### Density of states near the Fermi level, distance to the site's neighbours and change in volume per atom across a set of point defects in crystals that contain copper

Below are the density of states near the Fermi level, distance to the site's neighbours and change in volume per atom of 7 point defects in crystals that contain copper. All values come from calculations with PBEsol in Quantum ESPRESSO 7.5.

| crystal | crystal structure | defect | DOS within 0.4 eV of the Fermi level (states/eV per atom) | mean distance to neighbours (Å) | change in volume (%) |
|---|---|---|---|---|---|
| Cu6PtIr3 | P-6m2 | 25% Pb | 0.8 | 2.773 | 1.6 |
| Al7Cu | C2/m | 14.3% Si, −3.6% biaxial strain in the (001) plane | 0.4 | 2.745 | -1.0 |
| CuS | P6_3/mmc | Se-doped, cell of 36 atoms | 0.3 | 2.325 | 1.4 |
| Cu | fcc | Fe-doped, cell of 27 atoms | 0.5 | 2.500 | -0.3 |
| CoCu5 | P-3m1 | 20% Pd | 0.6 | 2.599 | 6.7 |
| ZnCu | CsCl type | 6.25% Fe | 0.3 | 2.503 | -0.4 |
| YCu | CsCl type | 3.7% La | 0.7 | 3.040 | 0.2 |

The largest distance to the site's neighbours in the table belongs to YCu with 3.7% La (3.040 Å), the smallest to Se-doped CuS (2.325 Å). The distance to the site's neighbours and the density of states near the Fermi level tend to rise together: crystals with a larger distance to the site's neighbours mostly show a higher density of states near the Fermi level. The tendency does not hold for Al7Cu with 14.3% Si and Fe-doped Cu. Of the two, Al7Cu with 14.3% Si has the larger distance to the site's neighbours (2.745 Å against 2.500 Å), while its density of states near the Fermi level is lower: 0.4 states/eV per atom against 0.5 states/eV per atom. Cu6PtIr3 with 25% Pb and Al7Cu with 14.3% Si have nearly the same distance to the site's neighbours (2.773 Å and 2.745 Å) but clearly different densities of states near the Fermi level: 0.8 states/eV per atom and 0.4 states/eV per atom.